**Calculated electron affinity and band gap of films with (10-11) faces that contain oxygen**

This page gathers electron affinity and band gap for 9 films with (10-11) faces that contain oxygen. None of these numbers are measured. They come from HSE06@PBE calculations run in GPAW. All structures used here were first relaxed with PBE.

| crystal | crystal structure | film | electron affinity (eV) | band gap (eV) |
|---|---|---|---|---|
| ZnSnO3(10-11) | R-3 | 8.8 Å | 5.55 | 2.7 |
| In2O3(10-11) | R-3c | 6.9 Å | 6.21 | 2.9 |
| Ga2O3(10-11) | R-3c | 8.4 Å | 5.35 | 3.4 |
| Li2Nb2SeO5(10-11) | – | 9 Å, Se at the surface | 3.85 | 3.4 |
| Na2Nb2SeO5(10-11) | – | 9 Å, Se at the surface | 3.06 | 3.8 |
| Li2Nb2SO5(10-11) | – | 9 Å, S at the surface | 3.81 | 3.9 |
| AlGaO3(10-11) | R-3 | 8.1 Å | 4.25 | 4.4 |
| LiNbO3(10-11) | R-3 | 17.3 Å | 3.01 | 5.6 |
| NaNbO3(10-11) | – | 9 Å, O at the surface | 1.88 | 5.7 |

The band gap ranges from 2.7 eV for ZnSnO3(10-11) up to 5.7 eV for NaNbO3(10-11). Crystals with a larger electron affinity tend to have a smaller band gap, though not in every case. The tendency does not hold for AlGaO3(10-11) and Na2Nb2SeO5(10-11). The electron affinity of AlGaO3(10-11) is 4.25 eV and that of Na2Nb2SeO5(10-11) is 3.06 eV, but the band gap of AlGaO3(10-11) (4.4 eV) is larger than that of Na2Nb2SeO5(10-11) (3.8 eV). Na2Nb2SeO5(10-11) and LiNbO3(10-11) have nearly the same electron affinity (3.06 eV and 3.01 eV), but their band gap differs clearly: 3.8 eV against 5.6 eV. Crystals that contain niobium (5 of them) have a mean band gap of 4.5 eV, whereas the other crystals average 3.4 eV.